Summary of outward shift of the neighbours and defect formation energy for germanium vacancies

All values in the table are calculated. They cover the outward shift of the neighbours and defect formation energy of 10 germanium vacancies and come from MACE-MPA-0 runs in MACE.

```
crystal	crystal structure	defect	mean outward shift of neighbours (Å)	defect formation energy (eV)
Ge7Sn	P3m1	Ge vacancy (site 1 of 7), cell of 31 atoms	-0.265	2.006
Si3Ge5Sn2	R3m	Ge vacancy (site 5 of 5), cell of 29 atoms	-0.534	0.980
SiGe2	P3m1	Ge vacancy (next to 1 Ge and 3 Si), cell of 23 atoms	-0.586	1.962
Si5Ge3	P3m1	Ge vacancy (site 1 of 3), cell of 31 atoms	-0.273	2.171
Si3Ge4Sn	R3m	Ge vacancy (site 1 of 4), cell of 31 atoms	-0.606	2.163
Si3Ge3N8	Cc	Ge vacancy (site 1 of 3), cell of 27 atoms	0.256	6.416
SiGe5	R3	Ge vacancy (site 6 of 6), cell of 23 atoms	-0.306	2.325
Rb4GeS4	P-43m	Ge vacancy, cell of 35 atoms	0.863	4.010
SiGe5N8	I-4	Ge vacancy (site 2 of 2), cell of 27 atoms	0.084	8.329
SiGe6	R-3m	Ge vacancy (site 2 of 6), cell of 55 atoms	-0.338	1.688
```

The Ge vacancy in SiGe5N8 has the highest defect formation energy in the table (8.329 eV), and the Ge vacancy in Si3Ge5Sn2 the lowest defect formation energy (0.980 eV). Crystals with a larger outward shift of the neighbours tend to have a higher defect formation energy as well. Compare the Ge vacancy in SiGe6 and the Ge vacancy in Si3Ge4Sn: -0.338 Å against -0.606 Å for the outward shift of the neighbours, but 1.688 eV against 2.163 eV for the defect formation energy, so the defect formation energy of the Ge vacancy in SiGe6 is lower despite its larger outward shift of the neighbours.

Each defect is neutral, and its energy assumes atoms are exchanged with the pure elements.